The table below holds the minimum optical phonon frequency and maximum zone-centre phonon frequency without LO shift of 7 crystals that contain bismuth. All values were calculated with SevenNet-l3i5 in SevenNet 0.13.0.

| crystal | min. optical phonon at Γ (cm⁻¹) | max. phonon at Γ, no LO shift (cm⁻¹) |
|---|---|---|
| CaRuPbBiO6 (F-43m) | −231 | 704.8 |
| ScNiBi (half-Heusler) | 154 | 196.5 |
| NaZr2BiO6 (P4/mmm) | −178 | 747.4 |
| LuNiBi (half-Heusler) | 111 | 165.1 |
| TaBiO4 (Cmmm) | −80 | 741.5 |
| SrCaMg4Bi4 (P2/m) | 35 | 214.5 |
| Ba2ScBiO6 (P4/mmm) | 72 | 569.6 |

As a tendency, crystals whose maximum zone-centre phonon frequency without LO shift is higher have a lower minimum optical phonon frequency. The tendency does not hold for ScNiBi and LuNiBi: the maximum zone-centre phonon frequency without LO shift of ScNiBi is higher (196.5 cm⁻¹ against 165.1 cm⁻¹), but its minimum optical phonon frequency, 154 cm⁻¹, is higher than that of LuNiBi, 111 cm⁻¹. In the table, the highest maximum zone-centre phonon frequency without LO shift belongs to NaZr2BiO6 (747.4 cm⁻¹) and the lowest maximum zone-centre phonon frequency without LO shift to LuNiBi (165.1 cm⁻¹). Averaged over the 4 crystals that contain oxygen, the maximum zone-centre phonon frequency without LO shift is 690.8 cm⁻¹, against 192.0 cm⁻¹ for the rest.

A negative entry in the table of phonon frequencies stands for an imaginary frequency and indicates that the structure is unstable in this form.